Layer spacing, mean nearest-neighbour distance and electron affinity of sheets that contain sulfur

Here are the layer spacing, mean nearest-neighbour distance and electron affinity of 11 sheets that contain sulfur, as obtained from optB88-vdW calculations with CP2K.

| crystal | form | layer spacing (Å) | mean nearest-neighbour distance (Å) | electron affinity (eV) |
|---|---|---|---|---|
| Mo2SeS3 | 2 layers | 6.26 | 2.45 | 4.216 |
| MoS2 | 3 layers | 6.24 | 2.43 | 4.535 |
| WS2 | turned 180°, S over S | 6.77 | 2.43 | 4.101 |
| ZrSnS4 | 2 layers | 5.84 | 2.58 | 6.688 |
| InS | parallel, S over In | 8.09 | 2.56 | 5.299 |
| Zr2PtSnS8 | 2 layers | 5.75 | 2.48 | 5.568 |
| Hf2SnS6 | 2 layers | 5.91 | 2.54 | 5.997 |
| HfS2 | 4 layers | 5.88 | 2.55 | 5.447 |
| Sb2S3 | 3 layers | 9.19 | 2.77 | 5.659 |
| PtSeS | 4 layers | 5.38 | 2.47 | 5.219 |
| ZrHf2S6 | 2 layers | 5.83 | 2.55 | 5.541 |

Of all entries, ZrSnS4 has the largest electron affinity (6.688 eV), while the electron affinity of WS2 is smallest (4.101 eV). There is a tendency for the mean nearest-neighbour distance to be larger where the electron affinity is larger. An exception to this is Zr2PtSnS8 compared with InS. Its electron affinity is larger (5.568 eV against 5.299 eV), and still its mean nearest-neighbour distance (2.48 Å) is smaller than that of InS (2.56 Å). Of these crystals, 3 contain tin. Their mean electron affinity is 6.084 eV, while the others have a mean of 5.002 eV.